The following table collects the calculated maximum zone-centre phonon frequency without LO shift, Debye temperature and density of 11 crystals that contain arsenic. The calculations were carried out in UPET at the PET-OMAD-S level.

| crystal | max. phonon at Γ, no LO shift (cm⁻¹) | elastic Debye temperature (K) | density (g/cm³) |
|---|---|---|---|
| BaZnPdAs2 (C2/m) | 194.0 | 216.68 | 7.069 |
| In4SbAs3 (P-43m) | 203.6 | 224.74 | 5.614 |
| Ca2AsCl (R-3m) | 239.3 | 314.96 | 3.085 |
| BaMg2As2 (P-3m1) | 256.6 | 306.85 | 4.208 |
| ZnIn4As4S (R3m) | 298.0 | 236.74 | 5.336 |
| In6SbAs2P3 (P-4m2) | 309.2 | 241.13 | 5.256 |
| V6SiAs (Pm-3) | 355.2 | 537.52 | 6.707 |
| Al5As2P3 (I-4m2) | 452.4 | 440.57 | 2.932 |
| Ga3AsPN (Imm2) | 453.1 | 387.54 | 5.189 |
| YAsO4 (I4_1/amd) | 850.9 | 485.48 | 4.777 |
| B3AsN2 (I-4m2) | 931.1 | 1098.50 | 4.623 |

The maximum zone-centre phonon frequency without LO shift ranges from 194.0 cm⁻¹ for BaZnPdAs2 to 931.1 cm⁻¹ for B3AsN2. Crystals with a higher maximum zone-centre phonon frequency without LO shift tend to have a higher Debye temperature as well. Of ZnIn4As4S and Ca2AsCl, it is ZnIn4As4S that has the higher maximum zone-centre phonon frequency without LO shift (298.0 cm⁻¹, against 239.3 cm⁻¹ for Ca2AsCl). Its Debye temperature, however, is lower: 236.74 K against 314.96 K. The calculations do not show which of these crystals can actually be prepared. Some have been described only theoretically.